Summary of lattice parameter a and elastic constant C33 across crystals of space group I-42m that contain tellurium

Entries: 7 crystals of space group I-42m that contain tellurium. Columns: lattice parameter a and elastic constant C33, as calculated with r2SCAN in the unnamed plane-wave code.

```
crystal	a (Å)	C33 (GPa)
Au2HgSiTe4	6.354	61
AlCu2AgTe4	6.094	63
Ag2HgSiTe4	6.323	56
In2HgTe4	6.269	37
Ga2HgTe4	5.992	41
AlNi2AgTe4	6.002	68
Cu2HgSiTe4	6.151	71
```

Of all entries, Au2HgSiTe4 has the largest lattice parameter a at 6.354 Å, while Ga2HgTe4 has the smallest at 5.992 Å. Across these entries the elastic constant C33 and the lattice parameter a vary without a clear pattern between them. The mean lattice parameter a is 6.276 Å among the 3 crystals that contain silicon and 6.089 Å among the rest.